## Results for crystals of space group R3: band gaps

I ran PBE calculations in GPAW 26.7.0 for 10 crystals of space group R3, and the table gives their band gaps. The crystal structures used here had been relaxed beforehand with LDA. The mean atomic mass column is derived from the formulas, not from the calculations.

```
crystal     mean atomic mass (u)  band gap (eV)
Al2GaInSe6                    71           0.39
Hf3Si3N8                      52           2.84
GaIn3O6                       51           1.62
ScGaIn2O6                     44           2.67
Al2GaInS6                     43           1.86
Mn3FeSi4                      42           0.00
Fe4Si3C                       40           0.00
Fe3RuC4                       40           0.24
Al2GaInO6                     33           3.36
SrSc2TiO6                     32           3.58
```

Along Al2GaInO6 3.36 eV, Al2GaInS6 1.86 eV, Al2GaInSe6 0.39 eV, where one element moves down its group, the band gap falls step by step. Across the table, the mean atomic mass and the band gap vary without a clear pattern between them. Averaged over the 3 crystals that contain iron, the band gap is 0.08 eV. For the rest it is 2.33 eV.

Not all of these crystals are known to be makeable, and some exist only on paper. Calculations like these do not settle that.